The table below lists the elastic constant C12 and longitudinal speed of sound of 9 crystals of three elements, which I calculated with PBEsol in VASP 6.6.1.

```
crystal               C12 (GPa)  longitudinal speed of sound (km/s)
Mg5Te4Se (I-4)               30                                 3.8
Sr2WO4 (I4/mmm)              67                                 5.9
ZrHf2C3 (I4/mmm)            151                                 6.8
YZr3B8 (P6/mmm)              47                                 9.4
Pb3Te2S (P-3m1)              25                                 3.2
WSeO6 (P4mm)                122                                 5.8
SrMgSe2 (R-3m)               35                                 4.6
YRu2P2 (I4/mmm)             136                                 6.5
NaSrP (half-Heusler)         18                                 4.7
```

If we sort the table by longitudinal speed of sound, Pb3Te2S comes at one end with 3.2 km/s and YZr3B8 at the other with 9.4 km/s. If I compare two crystals from the table, the one with the higher longitudinal speed of sound more often than not has the higher elastic constant C12. Compare YZr3B8 and WSeO6. The longitudinal speed of sound is 9.4 km/s for YZr3B8 and 5.8 km/s for WSeO6, the elastic constant C12 47 GPa and 122 GPa. Here the crystal with the higher longitudinal speed of sound has the lower elastic constant C12, contrary to the trend. Here is another case that does not fit. Compared with Mg5Te4Se, NaSrP has the higher longitudinal speed of sound, 4.7 km/s against 3.8 km/s, and still its elastic constant C12 is lower: 18 GPa as opposed to 30 GPa. With 5.9 km/s and 5.8 km/s, Sr2WO4 and WSeO6 are almost equal in longitudinal speed of sound. Their elastic constant C12, however, is 67 GPa and 122 GPa.